Here we collect the substitution energy and distance to the site's neighbours of 8 molybdenum-doped crystals. The values come from calculations with PBEsol, run in VASP.

```json
[
  {"crystal": "PtRu", "crystal structure": "P4/mmm", "defect": "Mo-doped, −1.6% biaxial strain in the (001) plane, cell of 32 atoms", "substitution energy (eV)": -0.9, "mean distance to neighbours (Å)": 2.70},
  {"crystal": "TiSi2", "crystal structure": "Fddd", "defect": "Mo-doped, cell of 36 atoms", "substitution energy (eV)": 0.2, "mean distance to neighbours (Å)": 2.66},
  {"crystal": "TaNbCo6", "crystal structure": "Fm-3m", "defect": "Mo-doped, cell of 32 atoms", "substitution energy (eV)": 0.7, "mean distance to neighbours (Å)": 2.50},
  {"crystal": "Nb4As3P", "crystal structure": "C2", "defect": "Mo-doped, cell of 32 atoms", "substitution energy (eV)": 1.0, "mean distance to neighbours (Å)": 2.56},
  {"crystal": "NbC", "crystal structure": "I4/mmm", "defect": "Mo-doped, −0.8% biaxial strain in the (001) plane, cell of 32 atoms", "substitution energy (eV)": 1.3, "mean distance to neighbours (Å)": 2.20},
  {"crystal": "TaC", "crystal structure": "rock salt", "defect": "Mo-doped, cell of 32 atoms", "substitution energy (eV)": 1.4, "mean distance to neighbours (Å)": 2.22},
  {"crystal": "ZrHf2CN2", "crystal structure": "I4/mmm", "defect": "Mo-doped, cell of 30 atoms", "substitution energy (eV)": 2.2, "mean distance to neighbours (Å)": 2.26},
  {"crystal": "NbCuO3", "crystal structure": "R-3c", "defect": "Mo-doped, cell of 40 atoms", "substitution energy (eV)": 2.7, "mean distance to neighbours (Å)": 1.96}
]
```

The substitution energy tends to fall as the distance to the site's neighbours rises. When the distance to the site's neighbours is larger, the substitution energy is mostly lower. Mo-doped ZrHf2CN2 and Mo-doped NbC go against this trend. Mo-doped ZrHf2CN2 has the larger distance to the site's neighbours of the two, 2.26 Å against 2.20 Å. Yet its substitution energy is higher: 2.2 eV against 1.3 eV. Among these crystals, 3 contain carbon. Their mean distance to the site's neighbours is 2.23 Å. For the rest it is 2.48 Å. The energies are for neutral defects. Atoms are taken from or given to the pure elements.